# Crystals of space group I4/mcm: density of states near the Fermi level and formation energy

Below, the table shows the density of states near the Fermi level and formation energy of 10 crystals of space group I4/mcm, as we calculate them with PBE in CP2K 2026.2.

```json
[
  {"crystal": "InP", "DOS within 0.2 eV of the Fermi level (states/eV per atom)": 0.60, "formation energy (eV/atom)": 0.250},
  {"crystal": "CrSb2", "DOS within 0.2 eV of the Fermi level (states/eV per atom)": 0.62, "formation energy (eV/atom)": 0.201},
  {"crystal": "In2Ag", "DOS within 0.2 eV of the Fermi level (states/eV per atom)": 0.41, "formation energy (eV/atom)": -0.028},
  {"crystal": "MnSi2", "DOS within 0.2 eV of the Fermi level (states/eV per atom)": 0.61, "formation energy (eV/atom)": -0.208},
  {"crystal": "Ta2Co", "DOS within 0.2 eV of the Fermi level (states/eV per atom)": 0.87, "formation energy (eV/atom)": -0.252},
  {"crystal": "CaOsSe3", "DOS within 0.2 eV of the Fermi level (states/eV per atom)": 0.69, "formation energy (eV/atom)": -0.483},
  {"crystal": "CaOsS3", "DOS within 0.2 eV of the Fermi level (states/eV per atom)": 0.69, "formation energy (eV/atom)": -0.689},
  {"crystal": "Hf2Si", "DOS within 0.2 eV of the Fermi level (states/eV per atom)": 0.38, "formation energy (eV/atom)": -0.814},
  {"crystal": "CaIrO3", "DOS within 0.2 eV of the Fermi level (states/eV per atom)": 0.49, "formation energy (eV/atom)": -1.601},
  {"crystal": "CaOsO3", "DOS within 0.2 eV of the Fermi level (states/eV per atom)": 0.60, "formation energy (eV/atom)": -1.694}
]
```

The density of states near the Fermi level does not follow the formation energy in any clear way here. The highest density of states near the Fermi level we find is that of Ta2Co, 0.87 states/eV per atom, and the lowest density of states near the Fermi level is that of Hf2Si, 0.38 states/eV per atom.